# Mean nearest-neighbour distance, density and lattice parameter c computed for crystals of space group P4/nbm

Calculated values of mean nearest-neighbour distance, density and lattice parameter c for 6 crystals of space group P4/nbm follow. Method: MACE-MPA-0+D3(BJ), program: MACE. Unlike the other columns, mean atomic mass follows directly from the formula.

| crystal | mean nearest-neighbour distance (Å) | mean atomic mass (u) | density (g/cm³) | c (Å) |
|---|---|---|---|---|
| ZrSiO4 | 1.766 | 30.6 | 5.08 | 4.566 |
| ZrTiO4 | 1.933 | 33.8 | 5.24 | 4.916 |
| ZrGeO4 | 1.873 | 38.0 | 5.96 | 4.779 |
| ZrTiS4 | 2.391 | 44.6 | 3.88 | 5.964 |
| HfTiO4 | 1.931 | 48.4 | 7.73 | 4.884 |
| ZrTiSe4 | 2.519 | 75.8 | 5.66 | 6.220 |

The lattice parameter c is largest for ZrTiSe4 at 6.220 Å and smallest for ZrSiO4 at 4.566 Å. Every crystal holds the same rank in lattice parameter c as in mean nearest-neighbour distance. Replacing one element by its heavier group neighbours raises the lattice parameter c each time: ZrTiO4 4.916 Å, ZrTiS4 5.964 Å, ZrTiSe4 6.220 Å.